The table contains 16 crystals that contain boron. For each crystal it shows the mean nearest-neighbour distance and formation energy, calculated with PBE+D3 in CP2K 2026.2.

| crystal | structure | mean nearest-neighbour distance (Å) | formation energy (eV/atom) |
|---|---|---|---|
| InB6Sb7 | Fmm2 | 2.1954 | 0.8890 |
| BP | rock salt | 2.1427 | 0.5645 |
| AlB5As6 | Amm2 | 1.9890 | 0.4769 |
| In2BSb3 | Imm2 | 2.4922 | 0.1850 |
| In2B3As5 | Imm2 | 2.2197 | 0.1429 |
| B4SbAs3 | P-43m | 2.1172 | 0.1378 |
| AlB5P6 | Amm2 | 1.8857 | 0.0706 |
| GaBSbAs | R3m | 2.2417 | 0.0582 |
| GaBP2 | R3m | 2.0743 | -0.2031 |
| AlBP2 | P3m1 | 2.0860 | -0.2928 |
| BP | zinc blende | 1.9544 | -0.5059 |
| InB6N7 | Fmm2 | 1.4858 | -0.8636 |
| BaSrLi2B6S12 | P1 | 1.9781 | -1.0187 |
| BaLiB3S6 | Cc | 1.9851 | -1.0266 |
| AlB5N6 | Amm2 | 1.4759 | -1.0603 |
| Ca4B3SbO10 | Cm | 1.6743 | -2.6642 |

The mean nearest-neighbour distance is largest for In2BSb3, at 2.4922 Å, and smallest for AlB5N6, at 1.4759 Å. In general, the mean nearest-neighbour distance is larger where the formation energy is higher, although there are exceptions. The tendency does not hold for AlB5As6 and GaBSbAs. For AlB5As6, the formation energy is 0.4769 eV/atom and the mean nearest-neighbour distance is 1.9890 Å. For GaBSbAs, they are 0.0582 eV/atom and 2.2417 Å. So AlB5As6 has the higher formation energy but the smaller mean nearest-neighbour distance. A further exception is InB6Sb7 compared with In2BSb3. The formation energy of InB6Sb7 is higher (0.8890 eV/atom versus 0.1850 eV/atom), while its mean nearest-neighbour distance is smaller (2.1954 Å versus 2.4922 Å). The series AlB5N6 1.4759 Å, AlB5P6 1.8857 Å, AlB5As6 1.9890 Å differs in one element only, which moves down a group of the periodic table. Along the series the mean nearest-neighbour distance increases at every step.